## Calculated formation energy, density of states near the Fermi level and volume per atom of crystals that contain antimony

We calculated the formation energy, density of states near the Fermi level and volume per atom for 10 crystals that contain antimony and collected the results in the table below. The method was r2SCAN, and the program was VASP 6.6.1. The column with the mean atomic mass was taken from the formulas, not from the calculations.

```json
[
  {"crystal": "Li2AuSb", "structure": "F-43m", "formation energy (eV/atom)": -0.5884, "DOS within 0.2 eV of the Fermi level (states/eV per atom)": 0.05, "mean atomic mass (u)": 83, "volume per atom (Å³)": 17.6},
  {"crystal": "AlIn2Sb2N", "structure": "I-4m2", "formation energy (eV/atom)": 0.0513, "DOS within 0.2 eV of the Fermi level (states/eV per atom)": 0.18, "mean atomic mass (u)": 86, "volume per atom (Å³)": 25.7},
  {"crystal": "In3B2Sb3As2", "structure": "R3m", "formation energy (eV/atom)": 0.3859, "DOS within 0.2 eV of the Fermi level (states/eV per atom)": 0.20, "mean atomic mass (u)": 88, "volume per atom (Å³)": 26.3},
  {"crystal": "AlGa3SbP5", "structure": "R3m", "formation energy (eV/atom)": -0.3035, "DOS within 0.2 eV of the Fermi level (states/eV per atom)": 0.34, "mean atomic mass (u)": 51, "volume per atom (Å³)": 22.1},
  {"crystal": "GeSb2S4", "structure": "R-3m", "formation energy (eV/atom)": -0.0519, "DOS within 0.2 eV of the Fermi level (states/eV per atom)": 0.37, "mean atomic mass (u)": 63, "volume per atom (Å³)": 23.4},
  {"crystal": "KNi2Sb2P2", "structure": "Immm", "formation energy (eV/atom)": -0.2960, "DOS within 0.2 eV of the Fermi level (states/eV per atom)": 0.41, "mean atomic mass (u)": 66, "volume per atom (Å³)": 22.3},
  {"crystal": "CdSb", "structure": "P4/mmm", "formation energy (eV/atom)": 0.1205, "DOS within 0.2 eV of the Fermi level (states/eV per atom)": 0.45, "mean atomic mass (u)": 117, "volume per atom (Å³)": 27.9},
  {"crystal": "GaIn2Sb3", "structure": "P-3m1", "formation energy (eV/atom)": -0.0032, "DOS within 0.2 eV of the Fermi level (states/eV per atom)": 0.57, "mean atomic mass (u)": 111, "volume per atom (Å³)": 26.7},
  {"crystal": "GaInSb2", "structure": "R-3m", "formation energy (eV/atom)": 0.0145, "DOS within 0.2 eV of the Fermi level (states/eV per atom)": 0.57, "mean atomic mass (u)": 107, "volume per atom (Å³)": 25.9},
  {"crystal": "V3BiSb", "structure": "R-3m", "formation energy (eV/atom)": -0.0166, "DOS within 0.2 eV of the Fermi level (states/eV per atom)": 0.96, "mean atomic mass (u)": 97, "volume per atom (Å³)": 18.3}
]
```

Next we compared the formation energy with the volume per atom. Crystals with a higher formation energy mostly had a larger volume per atom as well, though not in every case. Not all crystals followed this. Compared with GaIn2Sb3, AlIn2Sb2N had a higher formation energy, 0.0513 eV/atom against -0.0032 eV/atom, and still a smaller volume per atom, 25.7 Å³ against 26.7 Å³. The 4 crystals that contain indium had a mean volume per atom of 26.1 Å³. For the other crystals the mean was 21.9 Å³. Looking down the volume per atom column, we found the largest value for CdSb (27.9 Å³) and the smallest for Li2AuSb (17.6 Å³).